**Formation energy and lattice parameter c of crystals of space group R3 that contain chlorine**

I calculated the formation energy and lattice parameter c of 6 crystals of space group R3 that contain chlorine with PBE+D3(BJ), using GPAW, and collected the results in the following table.

\begin{tabular}{lrr}
\hline
crystal & formation energy (eV/atom) & c (Å) \\
\hline
HfCdCl6 & -1.6778 & 17.6051 \\
LuScCl6 & -2.3223 & 17.6493 \\
ScAlCl6 & -1.9604 & 17.4879 \\
TiPbCl6 & -1.5159 & 16.4057 \\
YScCl6 & -2.3626 & 17.6151 \\
ScGaCl6 & -1.7396 & 17.5961 \\
\hline
\end{tabular}

The lattice parameter c ranged from 16.4057 Å for TiPbCl6 to 17.6493 Å for LuScCl6. When the crystals were compared, those with a higher formation energy mostly had a smaller lattice parameter c. HfCdCl6 and ScAlCl6 went against this. With -1.6778 eV/atom, HfCdCl6 had a higher formation energy than ScAlCl6, which had -1.9604 eV/atom. Even so, the lattice parameter c of HfCdCl6, 17.6051 Å, was larger than that of ScAlCl6, 17.4879 Å.